# The gap between filled and empty levels, distance to the site's neighbours and change in volume per atom of oxygen-doped crystals that contain fluorine

The following data cover 11 oxygen-doped crystals that contain fluorine. Their gap between filled and empty levels, distance to the site's neighbours and change in volume per atom were calculated with r2SCAN, using VASP.

```
crystal  crystal structure                     defect  gap between filled and empty levels (eV)  mean distance to neighbours (Å)  change in volume (%)
LiHF2                 R-3m  O-doped, cell of 32 atoms                                      0.00                           1.0411                   0.5
H4NF                P6_3mc  O-doped, cell of 36 atoms                                      0.00                           1.1575                   1.4
Rb2SiF6              Fm-3m  O-doped, cell of 36 atoms                                      0.00                           1.7338                   0.5
SrF2              fluorite  O-doped, cell of 24 atoms                                      0.00                           2.5330                   0.6
LiF              rock salt  O-doped, cell of 54 atoms                                      0.00                           2.0158                   0.5
FeF3                  R-3c  O-doped, cell of 32 atoms                                      0.57                           1.7892                  −0.5
BaIF                P4/nmm  O-doped, cell of 24 atoms                                      0.62                           2.7071                   0.2
CaCrF4              I4/mcm  O-doped, cell of 24 atoms                                      1.06                           1.8997                  −2.3
Al2GaF9               Cmmm  O-doped, cell of 24 atoms                                      2.09                           1.8405                   0.6
AlF3                  R-3c  O-doped, cell of 32 atoms                                      2.16                           1.8495                   0.2
BeF2                P3_121  O-doped, cell of 27 atoms                                      2.31                           1.6071                   0.6
```

No clear pattern links the gap between filled and empty levels to the change in volume per atom in these data.